# Calculated Poisson's ratio and volume per atom of crystals that contain zirconium

Using MACE and MACE-MPA-0, we calculated the Poisson's ratio and volume per atom for 11 crystals that contain zirconium, and the table shows the results.

| crystal | structure | Poisson's ratio | volume per atom (Å³) |
|---|---|---|---|
| ZrHf2C2N | P3m1 | 0.221 | 12.40 |
| Zr3TaSi4 | Pm | 0.231 | 16.99 |
| ScZrAl6 | Fm-3m | 0.240 | 17.25 |
| BaSrZrSnO6 | P4_2/mmc | 0.253 | 14.68 |
| ZrTaAl4 | Imma | 0.273 | 17.01 |
| ZrTiCo4Si4 | C2/m | 0.281 | 13.27 |
| ZrHfTi2N4 | P4/mmm | 0.285 | 10.95 |
| ZrNbC2 | P-3m1 | 0.314 | 12.81 |
| CeZr3O8 | Pm-3m | 0.333 | 11.96 |
| SrZrO2 | R3m | 0.353 | 18.12 |
| ZrSnC2 | P-4m2 | 0.391 | 16.25 |

Knowing the Poisson's ratio of a crystal here tells you little about its volume per atom.